**Exercise: work function, density of states near the Fermi level and mean nearest-neighbour distance of films with (010) faces that contain niobium**

Below are 21 films with (010) faces that contain niobium. Their work function, density of states near the Fermi level and mean nearest-neighbour distance were computed at the PBE level with the unnamed plane-wave code.

| crystal | crystal structure | film | work function (eV) | DOS within 0.2 eV of the Fermi level (states/eV per atom) | mean nearest-neighbour distance (Å) |
|---|---|---|---|---|---|
| LiZrNbCu(010) | Pmm2 | 15.2 Å | 3.910 | 0.9 | 2.619 |
| TiNbMo2(010) | Imm2 | 6.7 Å | 4.497 | 1.4 | 2.661 |
| NbMo(010) | Cmmm | 9.1 Å | 4.462 | 1.0 | 2.721 |
| ZrHf2NbSi4(010) | – | 11 Å, Nb at the surface | 4.266 | 0.7 | 2.559 |
| TiNbO4(010) | Cmmm | 3.4 Å | 5.223 | 0.5 | 1.953 |
| NbSn2(010) | Fddd | 9.9 Å | 3.907 | 0.7 | 2.824 |
| Nb2CN(010) | C2/m | 6.3 Å | 3.740 | 0.6 | 2.087 |
| TiNbSiGe(010) | Cm | 3.6 Å | 3.939 | 0.9 | 2.556 |
| Ti5Nb(010) | Cm | 7.1 Å | 3.306 | 1.4 | 2.741 |
| TiNbGe4(010) | Amm2 | 5.6 Å | 4.444 | 0.8 | 2.623 |
| Zr2NbMoC4(010) | C2/m | 6.4 Å | 3.551 | 0.4 | 2.104 |
| TaNb3AsP3(010) | Cm | 6.7 Å | 4.691 | 0.6 | 2.472 |
| ScNbSi2(010) | Pmc2_1 | 10.4 Å | 3.712 | 0.7 | 2.533 |
| Nb2AsP(010) | Imm2 | 5.1 Å | 4.393 | 0.9 | 2.518 |
| HfNbAl6(010) | C2/m | 5.8 Å | 4.298 | 0.7 | 2.716 |
| TaNb2N3(010) | Amm2 | 7.4 Å | 4.183 | 0.6 | 2.148 |
| Nb2V2CN3(010) | Cm | 4.6 Å | 3.950 | 0.6 | 2.004 |
| HfNbO4(010) | Pmmn | 3.6 Å | 3.429 | 0.2 | 1.986 |
| ScNb2VB4(010) | Amm2 | 5.0 Å | 3.787 | 0.9 | 2.035 |
| NbWMo2(010) | Cmm2 | 9.1 Å | 4.552 | 0.8 | 2.704 |
| ZrHfNbN3(010) | Imm2 | 6.8 Å | 2.397 | 0.4 | 2.181 |

Look at the column for the mean nearest-neighbour distance. Its largest entry, 2.824 Å, is that of NbSn2(010). Its smallest entry, 1.953 Å, is that of TiNbO4(010). A tendency appears when we sort by the density of states near the Fermi level. As the density of states near the Fermi level becomes higher, the mean nearest-neighbour distance mostly becomes larger. An example against the trend is LiZrNbCu(010) compared with NbSn2(010). With 0.9 states/eV per atom against 0.7 states/eV per atom, LiZrNbCu(010) has the higher density of states near the Fermi level. Its mean nearest-neighbour distance, however, is smaller: 2.619 Å against 2.824 Å.